### Table of minimum direct gap, formation energy and mean nearest-neighbour distance for crystals that contain yttrium

Listed below are 9 crystals that contain yttrium with their minimum direct gap, formation energy and mean nearest-neighbour distance, calculated in the unnamed plane-wave code at the PBE level.

```
crystal    structure  minimum direct gap (eV)  formation energy (eV/atom)  mean nearest-neighbour distance (Å)
Y2ScAlO6          R3                     4.48                     -3.2844                               2.0390
YTaO4           P2/c                     4.44                     -3.2615                               1.9873
YScAl2O6       I-42m                     3.04                     -3.1514                               1.9528
LaY2AlO6        P3m1                     3.09                     -3.0611                               2.1951
Lu2YAlN4         R3m                     1.19                     -1.4619                               2.3028
YAl2N3          Immm                     1.95                     -1.1028                               2.0804
YSc2In2N5        R3m                     1.76                     -0.9225                               2.3119
YAl2GaN4      I4/mmm                     1.49                     -0.7381                               2.0438
YInPb2Te5       P2_1                     1.15                     -0.6396                               2.9627
```

YInPb2Te5 shows the highest formation energy in the table, -0.6396 eV/atom. The lowest formation energy, -3.2844 eV/atom, belongs to Y2ScAlO6. The minimum direct gap and the formation energy tend to move in opposite directions: where the minimum direct gap is larger, the formation energy is mostly lower. The tendency does not hold for YSc2In2N5 compared with Lu2YAlN4. Although the minimum direct gap of YSc2In2N5 is larger, at 1.76 eV against 1.19 eV, its formation energy of -0.9225 eV/atom is higher than the -1.4619 eV/atom of Lu2YAlN4.

These results do not establish that all listed crystals can be made, and some of them are known only on paper.